For 20 crystals of space group C2/m, the minimum direct gap and effective electron mass below were computed with r2SCAN using VASP. The column of mean atomic mass is taken from the formula alone.

```
crystal     minimum direct gap (eV)  mean atomic mass (u)  electron mass (mₑ)
KAu3S2                          1.5                115.69               0.377
ZnPb2O3                         2.3                 87.96               0.699
Ba2CuAg3O4                      2.0                 72.58               1.094
YCu3Au2O6                       0.8                 64.12               1.267
La4Y2O9                         4.4                 58.50               1.271
La2LuAlO6                       4.4                 57.58               1.057
CdCu2SnO4                       0.7                 52.78               0.467
K2BrCl                          5.3                 48.39               0.416
Sr2NiTeO6                       1.6                 45.75               1.329
HfGe3O8                         2.7                 43.70               0.311
ScIn2BN4                        0.6                 42.68               0.143
HfTiGe2O8                       2.0                 41.63               0.549
Ca2HgC3N6                       2.1                 33.40               1.333
GaCuSiO4                        0.3                 32.19               1.188
Zr2Al2O7                        4.1                 31.67               1.268
V2Zn2O7                         2.5                 31.33               1.430
Li2LaAlO4                       3.7                 30.47               0.563
V2ZnO6                          2.5                 29.25               1.752
Mg4Zn3O7                        3.7                 28.95               0.309
Li5SbO5                         4.2                 21.50               0.567
```

At the extremes of minimum direct gap stand K2BrCl with 5.3 eV and GaCuSiO4 with 0.3 eV. Sorting by mean atomic mass gives no clear order in minimum direct gap. Averaged over the 4 crystals that contain copper, the minimum direct gap is 0.9 eV, against 3.0 eV for the remainder. These calculations do not show whether all of these crystals can be made. Some exist only on paper.